### Calculated formation energy and maximum atomic spin moment of crystals that contain boron

We begin with a table of 10 crystals that contain boron. It shows the formation energy and maximum atomic spin moment of each crystal, calculated in VASP with PBE.

```
crystal     structure  formation energy (eV/atom)  max. spin moment of an atom (μB)
V4Ni2B          Fd-3m                       −0.18                              0.17
Mn21Al2B6       Fm-3m                       −0.21                              2.27
NbCr6Ru6B8       P6/m                       −0.33                              0.68
V3Al2B         P4_132                       −0.32                              0.00
Co3NiB2          Fmm2                       −0.23                              0.88
Co2Cu2RhB2       Pbam                       −0.08                              0.00
Ti2Co21B6       Fm-3m                       −0.30                              1.61
LaCo2BP          Cmcm                       −0.55                              0.00
MnCr4B2As      I4/mcm                       −0.30                              1.77
La3V2B3C3      P6_3/m                       −0.31                              0.53
```

It is useful to divide the table into two groups. For the 3 crystals that contain vanadium, the mean maximum atomic spin moment is 0.23 μB. For the other crystals it is 1.03 μB. In this table, maximum atomic spin moment and formation energy show no clear relation to each other.

Whether all of these crystals can be made is a question that calculations of this kind do not answer. Some of them exist only on paper.